Young's modulus and elastic constant C13 of crystals of three elements from calculation

We calculated the Young's modulus and elastic constant C13 of 8 crystals of three elements with PET-OMAD-S as implemented in UPET, and the table that follows reports the values obtained.

```json
[
  {"crystal": "BaPb2As2", "structure": "P-3m1", "Young's modulus (GPa)": 27.52, "C13 (GPa)": 21.9},
  {"crystal": "ZrMoN2", "structure": "P4/mmm", "Young's modulus (GPa)": 331.99, "C13 (GPa)": 126.6},
  {"crystal": "Ga5InAs6", "structure": "P3m1", "Young's modulus (GPa)": 85.56, "C13 (GPa)": 27.9},
  {"crystal": "TiNbB4", "structure": "P6/mmm", "Young's modulus (GPa)": 511.52, "C13 (GPa)": 136.5},
  {"crystal": "Ta2AgRu", "structure": "I4/mmm", "Young's modulus (GPa)": 121.91, "C13 (GPa)": 186.0},
  {"crystal": "Al7SbAs6", "structure": "I-4m2", "Young's modulus (GPa)": 87.68, "C13 (GPa)": 48.8},
  {"crystal": "TaMo3N4", "structure": "P-3m1", "Young's modulus (GPa)": 500.66, "C13 (GPa)": 214.5},
  {"crystal": "AlGaRu2", "structure": "P4/mmm", "Young's modulus (GPa)": 247.01, "C13 (GPa)": 161.4}
]
```

The elastic constant C13 and the Young's modulus broadly rise together: crystals whose elastic constant C13 is higher usually also have a higher Young's modulus. An exception to the trend appears when Ta2AgRu is compared with ZrMoN2. The elastic constant C13 of Ta2AgRu, 186.0 GPa, is higher than that of ZrMoN2, 126.6 GPa, and still its Young's modulus is lower, 121.91 GPa against 331.99 GPa.